SIESTA was used to calculate the density of states near the Fermi level and defect formation energy of 8 point defects in crystals that contain molybdenum with LDA, and the results were entered in the table.

```
crystal    crystal structure                                      defect  DOS within 0.4 eV of the Fermi level (states/eV per atom)  defect formation energy (eV)
W2MoSi5Ge               Fmm2          Ge-on-W antisite, cell of 27 atoms                                                        0.2                           5.0
TiMoS4                 P-6m2  S vacancy (next to 3 Ti), cell of 23 atoms                                                        0.3                           2.2
VMoS4                  P-6m2                 V vacancy, cell of 23 atoms                                                        0.3                           5.4
HfMoCN                  P3m1                Hf vacancy, cell of 35 atoms                                                        0.3                           3.5
W2MoN3                 P-6m2            B interstitial, cell of 25 atoms                                                        0.4                           2.3
MoN                   P6_3mc            O interstitial, cell of 49 atoms                                                        0.4                           3.1
WMoN2                   P3m1            C interstitial, cell of 37 atoms                                                        0.5                           1.1
Mo3Si                  Pm-3n                Mo vacancy, cell of 31 atoms                                                        0.5                           2.0
```

No crystal in the table exceeded the V vacancy in VMoS4 in defect formation energy, which came to 5.4 eV, and none fell below the C interstitial in WMoN2, at 1.1 eV. The crystals with the higher defect formation energy generally had the lower density of states near the Fermi level. Not every crystal followed this tendency. The O interstitial in MoN, with a defect formation energy of 3.1 eV, had a higher defect formation energy than the S vacancy in TiMoS4 (2.2 eV), yet its density of states near the Fermi level of 0.4 states/eV per atom was higher than the 0.3 states/eV per atom of the S vacancy in TiMoS4.